The distance to the site's neighbours, density of states near the Fermi level, substitution energy and change in volume per atom of 11 platinum-doped crystals were calculated with PBEsol by means of the unnamed code. The values are reported in the table below.

| crystal | crystal structure | defect | mean distance to neighbours (Å) | DOS within 0.4 eV of the Fermi level (states/eV per atom) | substitution energy (eV) | change in volume (%) |
|---|---|---|---|---|---|---|
| CuAu | P4/mmm | Pt-doped, cell of 32 atoms | 2.70 | 0.28 | -0.26 | -0.5 |
| CuSn | NiAs type | Pt-doped, cell of 32 atoms | 2.68 | 0.31 | -1.11 | 0.6 |
| Cd3Pd | Cu3Au type | Pt-doped, cell of 32 atoms | 2.94 | 0.32 | 0.17 | 0.0 |
| AuSn | NiAs type | Pt-doped, cell of 32 atoms | 2.78 | 0.34 | -0.68 | -0.7 |
| MoN | P6_3/mmc | Pt-doped, cell of 32 atoms | 2.32 | 0.43 | 4.54 | 1.3 |
| In2Ni3Se2 | R-3m | Pt-doped, cell of 28 atoms | 2.43 | 0.50 | -0.11 | 1.5 |
| Ni3Cu3Sn2 | Pmm2 | Pt-doped, cell of 32 atoms | 2.70 | 0.53 | -0.58 | 1.0 |
| Co | hcp | Pt-doped, cell of 36 atoms | 2.51 | 0.95 | -0.10 | 1.6 |
| ThNi2 | cubic Laves | Pt-doped, cell of 24 atoms | 2.61 | 0.99 | -1.12 | 1.6 |
| InNi3 | Cu3Au type | Pt-doped, cell of 32 atoms | 2.66 | 1.13 | -0.47 | 1.4 |
| FeCo3 | P-6m2 | Pt-doped, cell of 36 atoms | 2.52 | 1.16 | -0.55 | 1.5 |

Among the crystals listed, Pt-doped Cd3Pd has the largest distance to the site's neighbours, at 2.94 Å, whereas the smallest distance to the site's neighbours, 2.32 Å, belongs to Pt-doped MoN. As a rule, though not without exceptions, the crystals with the larger changes in volume per atom are those with the smaller distances to the site's neighbours. The tendency does not hold for Pt-doped ThNi2 and Pt-doped MoN. Here Pt-doped ThNi2 has the larger change in volume per atom (1.6 %, against 1.3 % for Pt-doped MoN), but its distance to the site's neighbours, 2.61 Å, is larger than the 2.32 Å found for Pt-doped MoN.

Only neutral defects are considered, and the atoms added or removed are exchanged with the pure elements.